## Band gap and effective electron mass across crystals that contain selenium

The table lists band gap and effective electron mass for 13 crystals that contain selenium. We compute every value with r2SCAN+D3(BJ), running VASP. Before these calculations, we relax the crystal structures with a different method, PBE+D3(BJ).

```
crystal,structure,band gap (eV),electron mass (mₑ)
Al4Te2SeS,P31m,1.1,0.548
Sb8SeS11,Pm,1.3,0.465
Sb4Se5S,Pmn2_1,1.0,0.402
Sn2SeS3,Pmc2_1,1.0,0.332
Sn3Se5S,R3,0.7,0.290
In2SeS,P-1,1.1,0.267
SiSnSe2S2,Pm,0.4,0.263
Ga4In4Se5S3,P3m1,1.0,0.161
GaIn3Se2S2,P3m1,0.9,0.155
GaIn3Se3S,P3m1,0.9,0.128
GaInSe2,P3m1,0.8,0.112
In4TeSe2S,Cm,0.6,0.109
In4TeSe2S,P3m1,0.6,0.106
```

Sb8SeS11 has the largest band gap in the table, 1.3 eV, and SiSnSe2S2 has the smallest, 0.4 eV. If we compare any two crystals, the one with the larger band gap most often has the larger effective electron mass as well. Not every pair follows it. GaInSe2 has a band gap of 0.8 eV and SiSnSe2S2 one of 0.4 eV, but the effective electron mass of GaInSe2 is 0.112 mₑ, which is smaller than the 0.263 mₑ of SiSnSe2S2.

Keep in mind that calculations like these cannot show whether every one of these crystals can be made. Some exist only on paper.